Crystals of space group Pmmm that contain ruthenium and their longitudinal speed of sound and lattice parameter a

Below are the longitudinal speed of sound and lattice parameter a of 8 crystals of space group Pmmm that contain ruthenium. All values were calculated with SevenNet-0 using SevenNet 0.13.0.

```json
[
  {"crystal": "MnNiPtRu", "longitudinal speed of sound (km/s)": 4.7, "a (Å)": 3.56},
  {"crystal": "NiPtIrRu", "longitudinal speed of sound (km/s)": 4.8, "a (Å)": 3.76},
  {"crystal": "NiPdPtRu", "longitudinal speed of sound (km/s)": 4.8, "a (Å)": 3.80},
  {"crystal": "NiPtRhRu", "longitudinal speed of sound (km/s)": 5.0, "a (Å)": 3.76},
  {"crystal": "TiTaCo2Rh2Ru2", "longitudinal speed of sound (km/s)": 5.2, "a (Å)": 3.72},
  {"crystal": "TiCoRhRu", "longitudinal speed of sound (km/s)": 5.3, "a (Å)": 3.54},
  {"crystal": "AlRhRu", "longitudinal speed of sound (km/s)": 5.7, "a (Å)": 2.84},
  {"crystal": "TaRuO4", "longitudinal speed of sound (km/s)": 6.2, "a (Å)": 3.11}
]
```

As a rough rule here, the higher the longitudinal speed of sound, the smaller the lattice parameter a. A case that breaks the pattern is NiPtRhRu next to MnNiPtRu. Its longitudinal speed of sound is higher, 5.0 km/s compared with 4.7 km/s, and still its lattice parameter a is larger, 3.76 Å compared with 3.56 Å. Splitting the table, we find a mean lattice parameter a of 3.72 Å for the 4 crystals that contain nickel and 3.30 Å for the others.